For 16 point defects in crystals that contain bismuth, the table gives the substitution energy and distance to the site's neighbours as calculated with r2SCAN in VASP 6.6.1.

```
crystal	crystal structure	defect	substitution energy (eV)	mean distance to neighbours (Å)
Ca2NbBiO6	Amm2	Pb-doped, cell of 40 atoms	4.105	2.5834
Na3BiO4	P2/c	Ag-doped, cell of 32 atoms	2.994	2.4566
Al4Bi2O9	Pbam	Cd-doped, cell of 30 atoms	2.530	2.2566
SrBi2O6	P-31m	S-doped, cell of 27 atoms	2.038	2.5219
BaAgBi	P6_3/mmc	Rb-doped, cell of 24 atoms	1.693	3.7493
Bi2TeO2	I4/mmm	As-doped, cell of 25 atoms	1.649	3.7204
Al3GaBiAs3	R3m	Sn-doped, cell of 32 atoms	1.415	2.6714
Nb6BiSb	Pm-3	In-doped, cell of 32 atoms	1.262	2.9765
Ba2TaBiO6	R-3	Zr-doped, cell of 40 atoms	0.589	2.0915
YPtBi	half-Heusler	Si-doped, cell of 24 atoms	0.498	2.6973
BiSbS3	–	Sn-doped, sheet, cell of 20 atoms	0.366	2.7639
Y2NiPdBi2	R3m	Au-doped, cell of 24 atoms	0.067	2.9406
BiSb3Se6	–	Sn-doped, sheet, cell of 20 atoms	-0.072	2.8846
RuBiO3	R3c	Pb-doped, cell of 30 atoms	-0.290	2.5692
Rh2Bi	antifluorite	Al-doped, cell of 24 atoms	-1.177	2.5101
K2NbBiO6	Fm-3m	W-doped, cell of 40 atoms	-6.513	1.9633
```

Rb-doped BaAgBi has the largest distance to the site's neighbours in the table (3.7493 Å), and W-doped K2NbBiO6 has the smallest distance to the site's neighbours (1.9633 Å). Across the table, the substitution energy gives no clear indication of the distance to the site's neighbours.

Energies are reported for neutral defects, taking the pure elements as the source and sink of atoms.